**Table of maximum atomic spin moment and band gap for crystals of four elements**

We calculated the maximum atomic spin moment and band gap of 7 crystals of four elements with PBE0 in the unnamed code. The results are collected in the table below. The crystal structures were relaxed beforehand with a different method, PBEsol. The mean atomic mass follows from the chemical formula alone, so it is not a calculated result.

| crystal | structure | mean atomic mass (u) | max. spin moment of an atom (μB) | band gap (eV) |
|---|---|---|---|---|
| KNaMnF4 | I4mm | 27.6 | 4.17 | 5.01 |
| FeSO4F | C2/c | 24.4 | 4.11 | 4.17 |
| KNaFeF4 | I4mm | 27.7 | 3.39 | 3.96 |
| Sr2MnSnO6 | P-3m1 | 44.5 | 2.63 | 4.73 |
| Sr2MnGeO6 | P-3m1 | 39.9 | 2.61 | 4.75 |
| KNaNiF4 | I4mm | 28.1 | 1.73 | 7.13 |
| CeYAg2Se4 | C2/m | 95.1 | 0.99 | 3.00 |

The maximum atomic spin moment is largest for KNaMnF4, at 4.17 μB, and smallest for CeYAg2Se4, at 0.99 μB. The maximum atomic spin moment and the mean atomic mass tend to move in opposite directions: a larger maximum atomic spin moment usually goes with a lower mean atomic mass. Sr2MnSnO6 and KNaNiF4 do not follow this tendency. Sr2MnSnO6 has the larger maximum atomic spin moment (2.63 μB against 1.73 μB), but its mean atomic mass is higher (44.5 u against 28.1 u). Averaged over the 4 crystals that contain fluorine, the maximum atomic spin moment is 3.35 μB. Averaged over the rest, it is 2.08 μB.